**Crystals of space group P3m1 and their band gap and effective hole mass**

Below you will find 6 crystals of space group P3m1. Their band gap and effective hole mass were computed with LDA in Quantum ESPRESSO 7.5. All structures used here were first relaxed with PBE+D3(BJ). The mean atomic mass does not come out of the calculations but follows from the chemical formula.

```json
[
  {"crystal": "W4Te3Se5", "band gap (eV)": 0.411, "mean atomic mass (u)": 126.08, "hole mass (mₑ)": 1.1},
  {"crystal": "W2Mo2TeSe7", "band gap (eV)": 0.485, "mean atomic mass (u)": 103.33, "hole mass (mₑ)": 1.2},
  {"crystal": "Mo2TeSe3", "band gap (eV)": 0.509, "mean atomic mass (u)": 92.74, "hole mass (mₑ)": 1.1},
  {"crystal": "Sn3Se5S", "band gap (eV)": 0.313, "mean atomic mass (u)": 87.01, "hole mass (mₑ)": 0.5},
  {"crystal": "W3MoSe2S6", "band gap (eV)": 0.684, "mean atomic mass (u)": 83.15, "hole mass (mₑ)": 0.7},
  {"crystal": "SiPbN2", "band gap (eV)": 0.832, "mean atomic mass (u)": 65.82, "hole mass (mₑ)": 0.4}
]
```

Among these crystals, SiPbN2 has the largest band gap (0.832 eV) and Sn3Se5S the smallest (0.313 eV). On the whole, a higher mean atomic mass goes with a smaller band gap in this table. Expect some exceptions. Not every pair follows this. For W2Mo2TeSe7 the mean atomic mass is 103.33 u and the band gap is 0.485 eV. For Sn3Se5S they are 87.01 u and 0.313 eV. So the higher mean atomic mass here comes with the larger band gap.

Measured band gaps are usually larger than those calculated with LDA.